## Data on heat capacity at 300 K, Grüneisen parameter and mean nearest-neighbour distance for crystals of three elements

Covered here: 8 crystals of three elements, each with its heat capacity at 300 K, Grüneisen parameter and mean nearest-neighbour distance as calculated by PBEsol in VASP 6.6.1.

| crystal | structure | isobaric heat capacity at 300 K (J/(K·mol of atoms)) | Grüneisen parameter at 300 K | mean nearest-neighbour distance (Å) |
|---|---|---|---|---|
| Ga2BP3 | P3m1 | 20.36 | 0.74 | 2.156 |
| ZrTi3N4 | Pm-3m | 19.40 | 1.86 | 2.158 |
| SrAg2Si2 | I4/mmm | 24.12 | 1.87 | 2.631 |
| Mg4H3F5 | Imm2 | 17.08 | 0.80 | 1.961 |
| HfGeTe | P4/nmm | 24.48 | 1.66 | 2.828 |
| ZnCd2S3 | I-4m2 | 23.02 | 0.59 | 2.431 |
| Ti3Ru2Os | P-3m1 | 23.04 | 1.68 | 2.639 |
| YInCu2 | Heusler | 25.05 | 1.99 | 2.832 |

Across the table, mean nearest-neighbour distance mostly increases along with heat capacity at 300 K, so a higher heat capacity at 300 K tends to mean a larger mean nearest-neighbour distance. Ga2BP3 and ZrTi3N4 run against this tendency: Ga2BP3 has the higher heat capacity at 300 K of the two (20.36 J/(K·mol of atoms) against 19.40 J/(K·mol of atoms)), yet its mean nearest-neighbour distance is smaller (2.156 Å against 2.158 Å).